Results for crystals that contain tungsten: density and mean nearest-neighbour distance

The table below lists the density and mean nearest-neighbour distance I have calculated so far for 9 crystals that contain tungsten, using PBEsol in the unnamed plane-wave code. I list the mean atomic mass for reference. It comes from the chemical formula, not from the calculations.

| crystal | structure | mean atomic mass (u) | density (g/cm³) | mean nearest-neighbour distance (Å) |
|---|---|---|---|---|
| TiRuW2O8 | Cm | 53.72 | 7.94 | 1.93 |
| NbW3O8 | Cm | 64.37 | 8.70 | 1.94 |
| TiW2SnS8 | C2/m | 65.89 | 5.49 | 2.41 |
| CrWN2 | R3 | 65.96 | 12.19 | 2.06 |
| TiW3N4 | P3m1 | 81.93 | 11.72 | 1.95 |
| WMo2Se9 | P-3m1 | 90.54 | 5.16 | 2.43 |
| NbWC | R3m | 96.25 | 12.29 | 2.13 |
| NiPdW2 | Pmmm | 133.20 | 15.81 | 2.60 |
| TaWMo2 | P2/m | 139.17 | 14.53 | 2.73 |

Of the crystals in the table, TaWMo2 has the largest mean nearest-neighbour distance (2.73 Å) and TiRuW2O8 the smallest mean nearest-neighbour distance (1.93 Å). I see a general tendency for a larger mean nearest-neighbour distance to go with a higher mean atomic mass. The trend does not hold for TiW2SnS8 and TiW3N4. Although the mean nearest-neighbour distance of TiW2SnS8 is larger (2.41 Å compared with 1.95 Å), its mean atomic mass of 65.89 u is lower than the 81.93 u of TiW3N4.